## Calculated volume per atom and density of crystals that contain iron

Calculations with PBE in VASP supplied the volume per atom and density of the 13 crystals that contain iron shown in the table. Unlike the other columns, the mean atomic mass derives from the formula rather than from the calculations.

| crystal | volume per atom (Å³) | density (g/cm³) | mean atomic mass (u) |
|---|---|---|---|
| Li3FeSb (Pm-3m) | 25.3 | 2.60 | 40 |
| FeC2 (cubic Laves) | 8.1 | 5.44 | 27 |
| FeO (rock salt) | 10.0 | 5.96 | 36 |
| InFe2B (P4/mmm) | 14.6 | 6.75 | 59 |
| InFe2H3 (P-3m1) | 9.4 | 6.77 | 38 |
| FeGe (WC type) | 13.6 | 7.83 | 64 |
| FeCo (CsCl type) | 11.5 | 8.30 | 57 |
| Fe3Co2 (P3m1) | 11.0 | 8.64 | 57 |
| Fe2PbO (P6/mmm) | 16.1 | 8.65 | 84 |
| FeCo5 (P4/mmm) | 11.1 | 8.76 | 58 |
| FeMo (rock salt) | 14.2 | 8.88 | 76 |
| Fe2Rh (P6/mmm) | 11.7 | 10.13 | 72 |
| FeW2B2 (Immm) | 10.4 | 14.24 | 89 |

- FeW2B2 shows the highest density in the table (14.24 g/cm³), while Li3FeSb shows the lowest density (2.60 g/cm³).
- Crystals with a higher mean atomic mass generally have a higher density as well.
- One departure from the trend concerns InFe2B and FeCo. The mean atomic mass is 59 u for InFe2B and 57 u for FeCo, while the density is 6.75 g/cm³ and 8.30 g/cm³ respectively, so the density of InFe2B is lower.
- Density is mean atomic mass divided by volume per atom, so the larger volume per atom of InFe2B, 14.6 Å³ against 11.5 Å³ for FeCo, makes it the less dense of the two despite its heavier atoms.